Listed below are 10 crystals of three elements with their formation energy and volume per atom. These are calculated values, obtained with SevenNet-l3i5 in SevenNet.

```
crystal   structure  formation energy (eV/atom)  volume per atom (Å³)
LaSb3O9      C222_1                      -1.535                18.449
Li7InO4        Pmmm                      -1.426                11.495
GaPO4        P3_121                      -2.119                13.578
Al5CuRu       P-6m2                      -0.166                14.970
Ta3WC4         C2/m                      -0.415                11.123
Rb3NaO12      I-42m                      -0.618                18.584
Zn2PI           R3m                      -0.399                26.380
Cr6PdIr       P-6m2                       0.019                12.640
HfNiSi2      Pmn2_1                      -0.580                14.393
Cu3AuSn4      P-3m1                      -0.060                20.348
```

The formation energy is highest for Cr6PdIr and lowest for GaPO4, at 0.019 eV/atom and -2.119 eV/atom. In this table, the volume per atom and the formation energy do not appear to be related in any clear way. The mean formation energy is -1.425 eV/atom for the 4 crystals that contain oxygen, against -0.267 eV/atom for the rest. For LaSb3O9 and Rb3NaO12, the volume per atom hardly differs (18.449 Å³ against 18.584 Å³), while the formation energy differs clearly (-1.535 eV/atom against -0.618 eV/atom).